### Results on band gaps for crystals that contain lead

For 11 crystals that contain lead, the band gaps have been calculated with evGW@r2SCAN, using VASP. The results are collected in the table below. The structures used here were relaxed beforehand with r2SCAN. The mean atomic mass listed in the table is not a result of the calculations but follows directly from the chemical formula.

```
crystal      structure  mean atomic mass (u)  band gap (eV)
Sn2PbTe3         P-3m1                 137.9           0.47
Pb3Te2Se        I4/mmm                 159.3           0.73
PbS          rock salt                 119.6           0.89
HgPb3S4          P-43m                 118.8           0.93
PbS        zinc blende                 119.6           1.34
HgPbS2           P-4m2                 118.0           1.40
Hg3PbS4          P-43m                 117.2           1.43
ZnPbSe2         Pmn2_1                 107.6           1.97
HfSnPb2O6       P4/mmm                  80.8           2.79
TaAlPb2O6       P4/mmm                  71.8           3.24
PbCl2             Pnma                  92.7           5.80
```

Where the band gap is larger, the mean atomic mass is usually lower. Pb3Te2Se and Sn2PbTe3 form an exception: the larger band gap belongs to Pb3Te2Se (0.73 eV, compared with 0.47 eV), whereas its mean atomic mass (159.3 u) is higher than that of Sn2PbTe3 (137.9 u). The band gap ranges from 0.47 eV for Sn2PbTe3 to 5.80 eV for PbCl2.